The table below gives the work function and density of states near the Fermi level of 10 films that contain carbon, all calculated with LDA in SIESTA. The structures had already been relaxed with PBE before any of these calculations.

```
crystal	crystal structure	film	work function (eV)	DOS within 0.2 eV of the Fermi level (states/eV per atom)
Si3C(11-20)	R3m	5.1 Å	5.1	0.381
Si2GeC(11-20)	P3m1	3.5 Å	4.6	0.106
TaNbCN(010)	Cm	9.0 Å	4.0	0.572
Nb4W2C3(10-10)	–	8 Å, W at the surface	4.0	0.764
Nb2CO(11-20)	P-6m2	7.5 Å	3.9	0.650
TiTaNbC3(110)	I4mm	4.4 Å	3.7	0.401
ZrHfC2(11-20)	R-3m	8.3 Å	3.6	0.420
Ti2CN(110)	P4/mmm	4.3 Å	3.6	0.374
TaNbC(11-20)	P3m1	7.8 Å	3.3	0.629
Ti6CN5(001)	Cmmm	12.8 Å	3.2	0.372
```

The density of states near the Fermi level is highest for Nb4W2C3(10-10), at 0.764 states/eV per atom, and lowest for Si2GeC(11-20), at 0.106 states/eV per atom. The work function and the density of states near the Fermi level seem to vary quite independently of each other in these crystals.